## Fermi velocity, density of states near the Fermi level and maximum atomic spin moment of crystals of two elements

Listed here are 8 crystals of two elements with their Fermi velocity, density of states near the Fermi level and maximum atomic spin moment, calculated at the revPBE level using GPAW 26.7.0. The geometry of each crystal comes from a prior relaxation with PBEsol.

| crystal | structure | mean Fermi velocity (×10⁵ m/s) | DOS within 0.2 eV of the Fermi level (states/eV per atom) | max. spin moment of an atom (μB) |
|---|---|---|---|---|
| AgRu | Cmmm | 4.00 | 1.20 | 0.7 |
| Al3Co | P-6m2 | 3.96 | 0.59 | 0.5 |
| AlFe | CsCl type | 3.28 | 1.05 | 0.7 |
| Co3Pd | P-6m2 | 3.03 | 0.96 | 1.8 |
| FePd | CsCl type | 2.92 | 1.36 | 3.0 |
| FeSi | rock salt | 2.58 | 1.38 | 1.2 |
| Ru3Si | Fm-3m | 2.43 | 1.28 | 1.0 |
| Fe3Si | Fm-3m | 2.30 | 0.80 | 2.5 |

The table shows a general trend of lower Fermi velocities in crystals with larger maximum atomic spin moments. Compared with Ru3Si, Co3Pd has a larger maximum atomic spin moment, 1.8 μB against 1.0 μB. Its Fermi velocity, however, is higher: 3.03 ×10⁵ m/s for Co3Pd and 2.43 ×10⁵ m/s for Ru3Si.